For 10 cadmium vacancies, this entry gives maximum shift of a host atom, outward shift of the neighbours and defect formation energy as obtained from PET-OMat-S calculations in UPET 0.3.1.

| crystal | crystal structure | defect | max. shift of a host atom (Å) | mean outward shift of neighbours (Å) | defect formation energy (eV) |
|---|---|---|---|---|---|
| ZnCd2SeS2 | I-4m2 | Cd vacancy, cell of 29 atoms | 0.847 | -0.40 | 2.978 |
| CdSnAs2 | P-4m2 | Cd vacancy, cell of 31 atoms | 0.409 | -0.37 | 1.648 |
| CdCu2SnTe4 | I-42m | Cd vacancy, cell of 31 atoms | 0.230 | -0.23 | 1.371 |
| CdCu2GeSe4 | I-42m | Cd vacancy, cell of 31 atoms | 0.222 | -0.21 | 1.481 |
| Li2CdAu | Heusler | Cd vacancy, cell of 31 atoms | 0.211 | -0.21 | 0.477 |
| Cd4Se3S | P-43m | Cd vacancy, cell of 31 atoms | 0.205 | -0.15 | 3.391 |
| CaCd3 | Cu3Au type | Cd vacancy, cell of 31 atoms | 0.152 | 0.05 | 0.636 |
| Cd7Se2S5 | R3m | Cd vacancy (site 4 of 7), cell of 41 atoms | 0.118 | -0.02 | 3.647 |
| MgCdS2 | P3m1 | Cd vacancy, cell of 35 atoms | 0.115 | -0.07 | 4.022 |
| CdPt3 | Cu3Au type | Cd vacancy, cell of 31 atoms | 0.086 | -0.09 | 1.061 |

The defect formation energy ranges from 0.477 eV for the Cd vacancy in Li2CdAu to 4.022 eV for the Cd vacancy in MgCdS2. Across these crystals, maximum shifts of a host atom and defect formation energies vary without evident connection.

Neutral defects are assumed throughout, with energies for atoms exchanged with the pure elements.